**Films with (010) faces, electron affinity and minimum direct gap**

The table holds 10 films with (010) faces with their electron affinity and minimum direct gap, all calculated with PBE using GPAW 26.7.0 with local orbitals. Geometries: relaxed earlier with PBEsol, then kept fixed for these calculations.

```
crystal,crystal structure,film,electron affinity (eV),minimum direct gap (eV)
Sc2TiSiO7(010),Cm,8.7 Å,2.574,3.791
ZrHfO4(010),Pmmn,8.9 Å,2.238,3.000
ZrHf2O6(010),–,"8 Å, Zr at the surface",1.594,2.015
HfO2(010),–,"8 Å, Hf at the surface",1.850,1.913
Ta2O5(010),Cmmm,13.0 Å,4.836,1.726
Hf2WO6(010),–,"8 Å, W at the surface",4.029,1.503
ScAl2InN4(010),–,"12 Å, Sc at the surface",2.299,1.266
InAlN2(010),–,"12 Å, In at the surface",4.092,1.168
Si2GeN4(010),P2_1/m,4.5 Å,5.055,0.768
ZrTiS4(010),P2_1/m,5.5 Å,5.599,0.561
```

I get the smallest electron affinity for ZrHf2O6(010) (1.594 eV) and the largest electron affinity for ZrTiS4(010) (5.599 eV). I see a tendency for the electron affinity to be smaller where the minimum direct gap is larger. Compare Sc2TiSiO7(010) and HfO2(010). The minimum direct gap of Sc2TiSiO7(010) is larger (3.791 eV against 1.913 eV), and still its electron affinity is larger (2.574 eV against 1.850 eV). The 4 crystals that contain hafnium have a mean electron affinity of 2.428 eV, the others one of 4.076 eV.